Crystals that contain oxygen: minimum direct gaps

We calculate the minimum direct gaps of 13 crystals that contain oxygen with HSE06, running VASP, and collect the results in this table. All structures use geometries that r2SCAN relaxed beforehand. The calculations do not produce the mean atomic mass. We compute it from the formula.

\begin{tabular}{lrr}
\hline
crystal & minimum direct gap (eV) & mean atomic mass (u) \\
\hline
BaWO4 (I4\_1/a) & 6.4 & 64.19 \\
LaTaO4 (P2\_1/c) & 4.2 & 63.98 \\
Hf2InCuO6 (R3) & 3.0 & 63.13 \\
HfSn3O8 (I-42m) & 3.6 & 55.22 \\
ZrHf2TiO8 (I-42m) & 5.2 & 52.01 \\
Zn3CdO4 (R-3m) & 1.9 & 46.57 \\
HfSiO4 (P4/mmm) & 1.4 & 45.10 \\
TaPO5 (C2/c) & 5.2 & 41.70 \\
ZrO2 (Pbcn) & 6.0 & 41.07 \\
ScAlIn2O6 (P-6m2) & 4.1 & 39.76 \\
TaNbAl2O8 (P2) & 5.1 & 37.98 \\
KNbO3 (R3m) & 4.6 & 36.00 \\
ScAlO3 (cubic perovskite) & 3.9 & 23.99 \\
\hline
\end{tabular}

The minimum direct gap ranges from 1.4 eV for HfSiO4 to 6.4 eV for BaWO4. The minimum direct gap and the mean atomic mass show no clear relation in this table.